We calculated the density, minimum direct gap and volume per atom of 19 crystals of three elements at the PBE level with the unnamed code. The values are listed in the table below.

```
crystal                     density (g/cm³)  minimum direct gap (eV)  volume per atom (Å³)
Pb2SeS (P4mm)                           7.6                    0.415                28.771
Sc2AlN3 (I4/mmm)                        4.1                    0.436                10.632
Pb3Se2S (Immm)                          7.7                    0.440                29.067
Hf3GeO8 (P-4m2)                         9.1                    1.034                11.215
HfMoO5 (Pm)                             6.0                    1.096                13.973
LiZnP (half-Heusler)                    3.6                    1.514                15.820
CsPbBr3 (cubic perovskite)              4.5                    1.788                43.244
NbCu3Se4 (P-43m)                        5.3                    1.804                23.414
MgSnO3 (C2/m)                           5.2                    2.159                12.313
CuScO2 (R-3m)                           4.5                    2.245                13.020
ScAlO3 (cubic perovskite)               4.1                    2.248                 9.676
Li2GeS3 (Cc)                            2.4                    2.387                20.792
YCuO2 (R-3m)                            4.9                    2.719                15.621
ZrSnO4 (P2_1)                           2.7                    2.962                28.241
TaBiO4 (Pbcn)                           8.6                    3.143                14.615
ScBiO3 (R3m)                            6.6                    3.457                15.091
Cs2RbI3 (I4/mmm)                        3.5                    3.808                58.056
LaOF (R-3m)                             5.9                    4.243                16.208
RbZnF3 (cubic perovskite)               4.7                    4.863                14.689
```

The density and the minimum direct gap do not appear to be correlated in any obvious way for these crystals.

As is typical of PBE, the calculated volumes are expected to be a little too large and the densities correspondingly a little too low.